The formation energy, bulk modulus and maximum zone-centre phonon frequency without LO shift given here for 9 crystals of three elements come from PBEsol calculations in VASP.

| crystal | structure | formation energy (eV/atom) | bulk modulus (GPa) | max. phonon at Γ, no LO shift (cm⁻¹) |
|---|---|---|---|---|
| AgAuTe | Cmcm | 0.072 | 42.05 | 190.5 |
| Ta2Al3Co | R-3m | -0.402 | 184.36 | 552.2 |
| YPd2Pb | Heusler | -0.710 | 111.11 | 155.8 |
| MgHg3O4 | Pmmm | -0.804 | 124.25 | 453.0 |
| LaIrSi3 | I4mm | -0.920 | 134.39 | 386.4 |
| TaVP2 | Imm2 | -0.944 | 199.57 | 406.9 |
| Ti2BrN | P-6m2 | -1.023 | 146.85 | 440.8 |
| Mg2Zn3O5 | Imm2 | -1.966 | 135.03 | 576.8 |
| NbAlO4 | C2/c | -2.895 | 232.72 | 780.4 |

The highest formation energy belongs to AgAuTe (0.072 eV/atom), the lowest formation energy to NbAlO4 (-2.895 eV/atom). As a rule, the bulk modulus is lower where the formation energy is higher. Ta2Al3Co is an exception: its formation energy is higher than that of LaIrSi3 (-0.402 eV/atom against -0.920 eV/atom), yet its bulk modulus is higher (184.36 GPa against 134.39 GPa). The 3 crystals that contain oxygen have a mean formation energy of -1.888 eV/atom, the others one of -0.654 eV/atom.